For 9 crystals of space group P2_1/c that contain oxygen I calculated the lattice parameter b, effective hole mass and formation energy with PBEsol, using the unnamed plane-wave code, and the following table sets out the results.

\begin{tabular}{lrrr}
\hline
crystal & b (Å) & hole mass (mₑ) & formation energy (eV/atom) \\
\hline
ZrTiO4 & 4.745 & 2.7 & -3.2613 \\
SrMgO4 & 4.932 & 2.5 & -1.8136 \\
CaBeO4 & 4.573 & 2.4 & -1.6036 \\
CaMgO4 & 5.014 & 2.0 & -1.8598 \\
ScAl2InO6 & 5.119 & 1.5 & -2.6561 \\
La2ScInO6 & 5.853 & 1.2 & -3.0912 \\
La2ScGaO6 & 5.630 & 1.2 & -3.1902 \\
LuScAl2O6 & 5.173 & 1.1 & -3.1301 \\
TiSnPb2O6 & 5.632 & 0.7 & -1.9095 \\
\hline
\end{tabular}

The effective hole mass ranges from 0.7 mₑ for TiSnPb2O6 up to 2.7 mₑ for ZrTiO4. On the whole, crystals with a larger effective hole mass have a smaller lattice parameter b, though the rule is not strict. Not every pair fits. For La2ScInO6 and LuScAl2O6 the effective hole mass is 1.2 mₑ and 1.1 mₑ, the lattice parameter b 5.853 Å and 5.173 Å, so La2ScInO6 has the larger lattice parameter b in spite of its larger effective hole mass. Splitting the table into the 4 crystals that contain scandium and the rest, I find mean values of effective hole mass of 1.2 mₑ and 2.1 mₑ.